## Calculated band gap and volume per atom for crystals of two elements

The rows hold 13 crystals of two elements. Their band gap and volume per atom are calculated values, obtained with r2SCAN+rVV10 in the unnamed code. The mean atomic masses need no calculation. The formulas fix them.

```
crystal	structure	mean atomic mass (u)	band gap (eV)	volume per atom (Å³)
PbSe	rock salt	143.09	0.6	28.95
PtSe2	2H-MoS2 type	117.67	0.0	20.94
NiTe2	CdI2 type	104.63	0.0	22.61
TaN	rock salt	97.48	0.0	10.55
TaN	P-62m	97.48	0.0	11.29
InSe	P-6m2	96.90	0.8	29.45
TaC	rock salt	96.48	0.0	11.05
CuI	P4/nmm	95.22	2.0	26.10
CuI	P-3m1	95.22	2.1	26.17
BeI2	Ibam	87.60	4.2	33.99
CdS	rock salt	72.23	0.7	20.02
CdS	P6_3mc	72.23	1.6	25.04
CrCl3	R-3	39.59	2.4	22.09
```

At the top for volume per atom stands BeI2, with 33.99 Å³. At the bottom stands TaN (rock salt), with 10.55 Å³. Sort the rows by band gap, and the volume per atom mostly rises along with it.

CrCl3 breaks the tendency. With 2.4 eV, its band gap is larger than the 0.6 eV of PbSe. Its volume per atom of 22.09 Å³ is smaller than the 28.95 Å³ of PbSe. CdS (rock salt) and NiTe2 likewise go against the tendency. With 0.7 eV, CdS (rock salt) has the larger band gap of the two. NiTe2 has 0.0 eV. Yet the volume per atom of CdS (rock salt), 20.02 Å³, is smaller than that of NiTe2, 22.61 Å³. Averaged over the 3 crystals that contain tantalum, the volume per atom is 10.96 Å³. Over all other crystals it is 25.54 Å³.